Results for crystals that contain magnesium: band gap, density and longitudinal speed of sound

The following 8 crystals that contain magnesium are shown with band gap, density and longitudinal speed of sound. The calculations used PBE and were run in GPAW 26.7.0. Unlike the other values, the mean atomic mass follows directly from the formula.

```
crystal            band gap (eV)  density (g/cm³)  longitudinal speed of sound (km/s)  mean atomic mass (u)
Mg8Si3Sn (Pm-3m)             0.0            2.438                               6.446                  33.1
MgZnIn4O8 (F-43m)            1.5            6.095                               5.898                  48.4
Mg4SiSn (P4/mmm)             0.0            2.844                               5.639                  40.7
Mg3As2 (P-3m1)               0.9            3.426                               4.945                  44.6
LiMg2Pt (Heusler)            0.0            6.256                               4.316                  62.7
MgHgS2 (P3m1)                0.8            4.797                               3.961                  72.3
MgZnBeTe3 (P3m1)             1.7            4.650                               3.875                  80.2
MgCd3 (P-6m2)                0.0            6.764                               2.851                  90.4
```

Mg8Si3Sn has the highest longitudinal speed of sound in the table, 6.446 km/s. MgCd3 has the lowest longitudinal speed of sound, 2.851 km/s. A higher longitudinal speed of sound goes with a lower mean atomic mass in most cases here. Not every pair fits. For MgZnIn4O8 the longitudinal speed of sound is 5.898 km/s, for Mg4SiSn it is 5.639 km/s, so MgZnIn4O8 has the higher longitudinal speed of sound. Its mean atomic mass, 48.4 u, is still higher than that of Mg4SiSn, 40.7 u.

The band gaps here are from PBE. They are usually smaller than measured gaps. With PBE, volumes usually come out slightly too large. The densities are therefore slightly too low.